**Crystals of three elements and their calculated densities of states near the Fermi level**

Calculations with LDA in Elk supply the densities of states near the Fermi level of 10 crystals of three elements, and these values make up the table below. The structures on which these results rest had been relaxed with r2SCAN beforehand. It should be kept in mind that the mean atomic mass follows from the formula alone and is not a computed result.

```
crystal           structure  DOS within 0.2 eV of the Fermi level (states/eV per atom)  mean atomic mass (u)
ZrTiN2               P4/mmm                                                       0.43                    42
TiAl2Ni              P4/mmm                                                       0.51                    40
Lu3TlC                Pm-3m                                                       0.13                   148
Zn2PH                 P-6m2                                                       0.09                    41
CsZnBi               P4/nmm                                                       0.18                   136
KCdI3      cubic perovskite                                                       0.37                   106
CaWO3      cubic perovskite                                                       0.33                    54
Ni3Cu3Sn2              Pmm2                                                       0.52                    76
TiPbSe3    cubic perovskite                                                       0.53                    98
Ga2BiAs               P-4m2                                                       0.43                   106
```

For these crystals, knowing the mean atomic mass tells us little about the density of states near the Fermi level. Of the crystals in the table, TiPbSe3 has the highest density of states near the Fermi level, at 0.53 states/eV per atom, and Zn2PH the lowest, at 0.09 states/eV per atom.